# Calculated band gaps of crystals that contain oxygen

This table gives band gaps for 12 crystals that contain oxygen. Calculations done in VASP at the PBE level. Structures were relaxed beforehand with a different method, PBEsol. The mean atomic mass column comes from the formula, not from the calculations.

```
crystal    structure  mean atomic mass (u)  band gap (eV)
Au2O3           Fdd2                  88.4            0.9
BaNb2PbO6     P4/mmm                  62.6            0.0
La2VZnO6      P4/mmm                  49.0            0.0
WMoO6         P4/mmm                  47.0            0.0
PdO2          rutile                  46.1            0.0
K2ZrWO6       P4/mmm                  44.9            0.0
Sr2ZrTiO6       I4/m                  41.0            2.7
SbPO4         P2_1/m                  36.1            3.7
SiGe2SnO8         Pm                  35.0            1.8
ZrTiO4         P-3m1                  33.8            3.5
ZrTiO4         P-4m2                  33.8            2.4
Al2O3           Ia-3                  20.4            5.4
```

Mean atomic mass and band gap tend to move in opposite directions here. There are exceptions. Au2O3 and WMoO6 go against this. Mean atomic mass: 88.4 u for Au2O3, 47.0 u for WMoO6. Band gap: 0.9 eV for Au2O3, 0.0 eV for WMoO6. So Au2O3 has the higher mean atomic mass but the larger band gap. These calculations do not show whether all of these crystals can be made. Some exist only on paper.